Table contents: surface energy and mean nearest-neighbour distance of 11 films with (10-10) faces, from SevenNet-l3i5 calculations performed with SevenNet.

| crystal | crystal structure | film | surface energy (J/m²) | mean nearest-neighbour distance (Å) |
|---|---|---|---|---|
| Sr(10-10) | hcp | 3.6 Å | 0.183 | 4.2571 |
| Lu(10-10) | hcp | 18.2 Å | 0.715 | 3.4037 |
| ZnCoTe2(10-10) | P-3m1 | 14.5 Å | 0.258 | 2.6093 |
| PtRh(10-10) | R-3m | 4.7 Å | 1.470 | 2.5967 |
| Cu3AuSn4(10-10) | P-3m1 | 7.2 Å | 0.498 | 2.5962 |
| BaCa2F6(10-10) | P-3m1 | 10.5 Å | 0.494 | 2.3154 |
| TaNbN2(10-10) | P-3m1 | 10.1 Å | 1.326 | 2.0977 |
| VMoN2(10-10) | P-3m1 | 7.2 Å | 1.900 | 2.0654 |
| HfTi2CN2(10-10) | P-3m1 | 8.0 Å | 2.496 | 2.0319 |
| GaInO3(10-10) | P6_3/mmc | 8.6 Å | 0.857 | 1.9861 |
| TiTaB2(10-10) | R-3m | 3.7 Å | 2.342 | 1.9776 |

Among the listed crystals, surface energy is highest for HfTi2CN2(10-10) (2.496 J/m²) and lowest for Sr(10-10) (0.183 J/m²). In most cases the mean nearest-neighbour distance is smaller where the surface energy is higher.

For Lu(10-10) and BaCa2F6(10-10) the trend does not hold: Lu(10-10) has the higher surface energy (0.715 J/m², 0.494 J/m² for BaCa2F6(10-10)), and its mean nearest-neighbour distance of 3.4037 Å is larger than the 2.3154 Å of BaCa2F6(10-10). The 3 crystals that contain nitrogen have a mean surface energy of 1.907 J/m², against 0.852 J/m² for the remainder.